Calculated values of densities of states near the Fermi level for crystals of four elements

This table holds calculated values, not measured ones: the densities of states near the Fermi level of 8 crystals of four elements, obtained with PBE in FLEUR. For the structures themselves I relied on a prior relaxation with PBE+D3(BJ). The mean atomic mass is given by the formula and does not depend on the calculations.

```
crystal,mean atomic mass (u),DOS within 0.2 eV of the Fermi level (states/eV per atom)
VSnSe2S2 (C2/m),65.3,0.556
MoSnSeS3 (P3m1),65.0,0.292
TiSnSe2S2 (C2/m),64.8,0.282
Sn2TeSeS2 (P3m1),84.7,0.237
HfTiPtSe6 (P3m1),99.5,0.226
Hf2TeSe2S (P3m1),112.4,0.198
ZrHfTe2Se2 (C2/m),113.8,0.195
WMoS2O2 (P-6m2),62.7,0.113
```

I find the highest density of states near the Fermi level for VSnSe2S2, 0.556 states/eV per atom, and the lowest for WMoS2O2, 0.113 states/eV per atom. Knowing the mean atomic mass of a crystal in this table tells me little about its density of states near the Fermi level.